# Crystals that contain silicon, mean nearest-neighbour distance, density and formation energy

I calculated the mean nearest-neighbour distance, density and formation energy of 20 crystals that contain silicon with PBEsol, using VASP, and collected the results in the table below.

```
crystal      structure  mean nearest-neighbour distance (Å)  density (g/cm³)  formation energy (eV/atom)
Mg3SiO            Imma                                 2.24              2.6                       -1.07
Zr2SiAs         Pmn2_1                                 2.66              6.6                       -0.95
Pt8Si7Ge            Cm                                 2.43             12.6                       -0.71
Co2PdPtSi4          Pm                                 2.29              8.5                       -0.69
Ti5Pd3Si8           Pm                                 2.46              5.6                       -0.64
Ta3V7Si6         P-62m                                 2.48              8.1                       -0.63
Pd7PtSi4          Pmm2                                 2.45             10.4                       -0.61
TiNiPt2Si4          Pm                                 2.40              8.8                       -0.61
ZnSi2GeN4          I-4                                 1.86              4.6                       -0.55
Ir4Si3Ge            R3                                 2.48             14.2                       -0.53
Ti3NbSi2Ge2       Pmmm                                 2.60              6.0                       -0.51
NbCo4Ni3Si4         Pm                                 2.32              7.6                       -0.49
Zn3Ni10Si3        Amm2                                 2.35              8.2                       -0.43
BaSrSi4           P2/m                                 2.66              3.9                       -0.40
Si3As4           P-43m                                 2.40              4.3                       -0.01
Si3Sn7            Imm2                                 2.76              6.3                        0.15
Cd2CuAuSi2        F222                                 2.66              8.7                        0.15
Si3Sn3P8           P-6                                 2.33              3.3                        0.19
Si11Ge            C222                                 2.49              3.5                        0.19
Si8Ge3C5            Pm                                 1.91              3.9                        0.34
```

In this table Si3Sn7 reaches the largest mean nearest-neighbour distance, 2.76 Å, while ZnSi2GeN4 has the smallest mean nearest-neighbour distance, 1.86 Å. The density and the mean nearest-neighbour distance do not follow each other in any clear way here.